The table below lists the birefringence and transverse speed of sound of 13 crystals that contain carbon, all calculated with PBEsol in VASP.

```
crystal        structure  birefringence, extraordinary less ordinary index  transverse speed of sound (km/s)
CdCO3               R-3c                                            -0.256                              2.65
BaCdC2O6            R-3m                                            -0.220                              2.21
Li4AlGa3C4         P-43m                                             0.000                              5.44
Li4Al3GaC4         P-43m                                             0.000                              6.50
GeC          zinc blende                                             0.000                              5.08
Mg2C        antifluorite                                             0.000                              5.76
TiCO4              F-43m                                             0.000                              4.06
LiGaC       half-Heusler                                             0.000                              5.06
Si4SnC5              I-4                                             0.014                              6.11
Si2GeC3           P6_3mc                                             0.053                              6.43
Al4C3               R-3m                                             0.241                              6.20
ZnSiCS              P3m1                                             0.268                              4.55
CdCN2              I-42d                                             0.413                              1.78
```

The birefringence is highest for CdCN2, at 0.413, and lowest for CdCO3, at -0.256. If we compare the transverse speed of sound with the birefringence, no clear pattern emerges from these crystals. If we split the table, the 3 crystals that contain oxygen come to a mean birefringence of -0.159, and the remaining ones to 0.099.